The table holds 17 crystals that contain lanthanum. It lists their minimum optical phonon frequency and formation energy. UPET 0.3.1 was used to compute these with PET-OMAD-S.

\begin{tabular}{lrr}
\hline
crystal & min. optical phonon at Γ (cm⁻¹) & formation energy (eV/atom) \\
\hline
Ba3La2S6 (I4/mmm) & -69.1 & -1.915 \\
LaSc2S4I (P4/mmm) & 18.6 & -1.727 \\
LaTlAsCl (R3m) & 53.9 & -1.224 \\
LaY3Pt4Bi4 (Cm) & 56.3 & -1.043 \\
LaScGaN3 (I4mm) & -177.1 & -0.989 \\
LiLaPbP2 (Pmmm) & -54.4 & -0.707 \\
LaAlP2 (P3m1) & -33.4 & -0.613 \\
La2CdGe (Amm2) & 44.0 & -0.593 \\
CaLi4LaGe4 (C2/m) & 74.6 & -0.551 \\
La2Cu2SnPb (P-6m2) & -69.2 & -0.526 \\
NaLaAl2As2 (Pm) & 80.0 & -0.481 \\
LaIn3 (Cu3Au type) & 72.4 & -0.468 \\
RbLaAl2As2 (Pm) & 53.2 & -0.464 \\
LaAu3 (P4/mmm) & -37.3 & -0.397 \\
LaAgPb2 (P4/nmm) & 25.1 & -0.382 \\
La2ScTl9 (P-3m1) & -33.1 & -0.272 \\
La2ZnAlAg4 (R-3m) & -25.7 & -0.162 \\
\hline
\end{tabular}

The formation energy ranges from -1.915 eV/atom to -0.162 eV/atom. The low end is Ba3La2S6. The high end is La2ZnAlAg4. The formation energy does not follow the minimum optical phonon frequency in any clear way here. Read each negative frequency in the table as an imaginary one. Imaginary frequencies indicate that this arrangement of atoms is not stable.